We calculated the lattice parameter a and band gap of 6 crystals of space group P-43m that contain oxygen with PBEsol, using ABINIT 10.8.3. The table shows the results.

```
crystal   a (Å)  band gap (eV)
MgZn3O4    4.55          1.314
Zn3CdO4    4.67          0.294
CaZn3O4    4.69          1.505
Na3Li5O4   5.01          3.418
Zr3TiO8    5.05          3.480
Na5Li3O4   5.25          2.708
```

The lattice parameter a of Na5Li3O4, 5.25 Å, is the largest value in the table, and that of MgZn3O4, 4.55 Å, is the smallest. Crystals with a larger band gap mostly have a larger lattice parameter a as well. The tendency does not hold for MgZn3O4 and Zn3CdO4. Although the band gap of MgZn3O4 is larger (1.314 eV against 0.294 eV), its lattice parameter a is smaller (4.55 Å against 4.67 Å). The 3 crystals that contain zinc have a mean lattice parameter a of 4.64 Å, while the others have one of 5.10 Å.